The table below lists the distance to the site's neighbours and density of states near the Fermi level of 9 point defects in crystals that contain tellurium. All values were calculated with PBE+D3(BJ) in VASP 6.6.1.

| crystal | crystal structure | defect | mean distance to neighbours (Å) | DOS within 0.4 eV of the Fermi level (states/eV per atom) |
|---|---|---|---|---|
| In2Te3 | R-3m | 16.7% Bi | 3.1871 | 0.421 |
| TiMo3Te8 | Pm | 12.5% Bi | 2.9025 | 0.535 |
| Zr2Te3Se | P3m1 | 12.5% Nb | 2.8184 | 0.543 |
| IrTe2 | CdI2 type | 11.1% Nb | 2.7912 | 0.460 |
| Ti2Sn2Te3S5 | Pm | 20% Cl | 2.7666 | 0.355 |
| TaNbTe2Se2 | P-6m2 | 25% In | 2.7661 | 0.693 |
| TiMoTe2S2 | P-6m2 | 25% Nb | 2.7564 | 0.679 |
| Hf4Te5Se3 | P3m1 | 16.7% P | 2.5580 | 0.305 |
| VMoTe2S2 | P-6m2 | 12.5% As | 2.4614 | 0.458 |

We see no clear trend connecting the distance to the site's neighbours to the density of states near the Fermi level here. Of all the crystals listed, TaNbTe2Se2 with 25% In has the highest density of states near the Fermi level, at 0.693 states/eV per atom. The lowest value belongs to Hf4Te5Se3 with 16.7% P, at 0.305 states/eV per atom.